Crystals of the Cu3Au type: calculated volume per atom and density

The table lists the volume per atom and density of 15 crystals of the Cu3Au type, calculated with r2SCAN in VASP. The column for mean atomic mass is derived from the formula alone.

\begin{tabular}{lrrr}
\hline
crystal & volume per atom (Å³) & mean atomic mass (u) & density (g/cm³) \\
\hline
Sr3Y & 49.28 & 87.94 & 2.96 \\
Sc3Al & 21.76 & 40.46 & 3.09 \\
RbIn3 & 32.42 & 107.48 & 5.50 \\
As3S & 18.33 & 64.21 & 5.82 \\
Te3S & 25.10 & 103.71 & 6.86 \\
GaSb3 & 25.89 & 108.75 & 6.97 \\
YSn3 & 25.92 & 111.26 & 7.13 \\
Al3Ir & 14.20 & 68.29 & 7.99 \\
Cd3C & 17.52 & 87.31 & 8.28 \\
BiTe3 & 29.53 & 147.94 & 8.32 \\
KRh3 & 16.69 & 86.96 & 8.65 \\
W3Se & 16.25 & 157.62 & 16.11 \\
ZrPt3 & 16.30 & 169.12 & 17.23 \\
TiOs3 & 14.44 & 154.64 & 17.78 \\
Pt3Pb & 17.21 & 198.11 & 19.11 \\
\hline
\end{tabular}

- Of all entries, Sr3Y has the largest volume per atom, 49.28 Å³, and Al3Ir the smallest, 14.20 Å³.
- Crystals with a higher density mostly have a smaller volume per atom, though not without exception.
- Against this tendency, BiTe3 combines a higher density than As3S (8.32 g/cm³ against 5.82 g/cm³) with a volume per atom that is larger (29.53 Å³ against 18.33 Å³).
- Although BiTe3 has more volume per atom than As3S, its density is higher. Its mean atomic mass of 147.94 u, compared with 64.21 u for As3S, accounts for this, as density equals mean atomic mass over volume per atom.